# Computed values of band gaps for crystals that contain arsenic

Calculations with r2SCAN in GPAW were carried out for 12 crystals that contain arsenic. The table gives the resulting band gaps. The geometries were not relaxed in these calculations but taken from an earlier relaxation with LDA. Unlike the other columns, the mean atomic mass is not obtained from the calculations but from the composition.

```
crystal,structure,mean atomic mass (u),band gap (eV)
Al2AsP,Pmn2_1,39.96,1.70
Al3As2P,P3m1,43.63,1.64
AlGa3As3P,Pm,61.49,1.51
AlGa6InAs6P2,Cm,66.98,1.23
GaInAsP,R3m,72.61,0.46
Ga3SbAsP,Imm2,72.80,0.85
GaIn5As3P3,Pm,80.13,0.74
In3AsP2,P3m1,80.22,0.81
GaIn2As3,I-4m2,87.35,0.41
Ga3Sb2As,I-4m2,87.94,0.57
BaSrPt2As2,P-3m1,127.49,0.00
BaPtAs,P6_3/mmc,135.78,0.00
```

There is a general tendency for the mean atomic mass to be lower in crystals whose band gap is larger. In3AsP2 and GaInAsP run against this tendency. In3AsP2 has the larger band gap of the two (0.81 eV against 0.46 eV), yet its mean atomic mass is higher (80.22 u against 72.61 u). For the 4 entries that contain aluminium, the band gap averages 1.52 eV. The remaining entries average 0.48 eV.